Mean nearest-neighbour distance and minimum direct gap of crystals that contain arsenic

15 crystals that contain arsenic were calculated with r2SCAN in the unnamed plane-wave code. The table gives their mean nearest-neighbour distance and minimum direct gap. Mean atomic mass needs no calculation. The formula fixes it.

| crystal | mean atomic mass (u) | mean nearest-neighbour distance (Å) | minimum direct gap (eV) |
|---|---|---|---|
| In7As6P (R3) | 91.7 | 2.6151 | 0.215 |
| Ga7Sb4As3 (Cm) | 85.7 | 2.5213 | 0.246 |
| In7As5P2 (R3m) | 88.6 | 2.6061 | 0.287 |
| GaIn4AsP4 (R3m) | 72.8 | 2.5073 | 0.503 |
| AlInSbAs (Pmm2) | 84.6 | 2.5898 | 0.573 |
| AlGaIn2As4 (Cm) | 78.3 | 2.5017 | 0.702 |
| Ga2BSbAs2 (P3m1) | 70.3 | 2.2984 | 1.023 |
| Cs6InAs3 (P2_1/m) | 113.7 | 3.2576 | 1.061 |
| OsAs2 (Pnnm) | 113.4 | 2.4563 | 1.065 |
| Al4SbAs2P (R3m) | 51.3 | 2.4544 | 1.176 |
| Al5Sb3As2 (Imm2) | 65.0 | 2.5325 | 1.277 |
| Ga5AsP4 (Imm2) | 54.7 | 2.3671 | 1.853 |
| Al3In2AsP4 (R3m) | 50.9 | 2.4078 | 2.139 |
| Ba2TaAsO6 (Fm-3m) | 62.7 | 2.1959 | 2.612 |
| MgBe2As2 (P-3m1) | 38.4 | 2.3889 | 2.886 |

Of all entries, MgBe2As2 reaches the largest minimum direct gap (2.886 eV), while In7As6P has the smallest (0.215 eV). A higher mean atomic mass tends to go with a smaller minimum direct gap in this set. Counterexample: OsAs2, mean atomic mass 113.4 u, minimum direct gap 1.065 eV, against GaIn4AsP4, mean atomic mass 72.8 u, minimum direct gap 0.503 eV. The mean atomic mass is higher for OsAs2, the minimum direct gap larger.